## Minimum direct gap and effective electron mass across crystals that contain silicon

RPBE calculations in SIESTA 5.4.2 gave the minimum direct gap and effective electron mass listed here for 17 crystals that contain silicon. Structures come from an earlier relaxation with PBEsol. Mean atomic mass is fixed by the formula and is not a result of the calculations.

```
crystal        structure  minimum direct gap (eV)  electron mass (mₑ)  mean atomic mass (u)
Si3CO8              P3m1                      5.1                 0.8                  18.7
SiC                  R3m                      3.0                 0.5                  20.0
Al4SiO8             C2/m                      4.8                 0.4                  20.3
Li4ZrTiSi2O10       P4mm                      3.6                 2.0                  21.3
Si3GeO8               P3                      5.0                 1.5                  23.7
Si4GeSnO12            C2                      3.9                 0.8                  27.5
Si3SnO8               P3                      3.6                 1.0                  27.6
Sc2ZnSiO6          P-6m2                      0.8                 0.6                  27.9
SnSiO4          I4_1/amd                      2.2                 0.3                  35.1
SnSiO4              P2_1                      2.7                 0.6                  35.1
Zr3Si2GeN8            Pm                      1.7                 0.5                  36.8
Si4PbC5             P3m1                      1.4                 0.5                  38.0
Si2GeSn3N8            Pm                      1.5                 0.3                  42.6
Zr2HfSiO8           Pmmm                      1.6                 0.6                  43.1
Si9Ge5               R3m                      1.0                 0.3                  44.0
Si2Ge3Sn           I-4m2                      0.4                 0.2                  65.5
CdCu2SiSe4           I-4                      0.8                 0.1                  72.9
```

Si3CO8 tops the table in minimum direct gap with 5.1 eV, while Si2Ge3Sn is at the bottom with 0.4 eV. In most cases, a crystal with a larger minimum direct gap has a lower mean atomic mass. One exception is Zr2HfSiO8 compared with Sc2ZnSiO6: a larger minimum direct gap (1.6 eV against 0.8 eV), but a higher mean atomic mass (43.1 u against 27.9 u).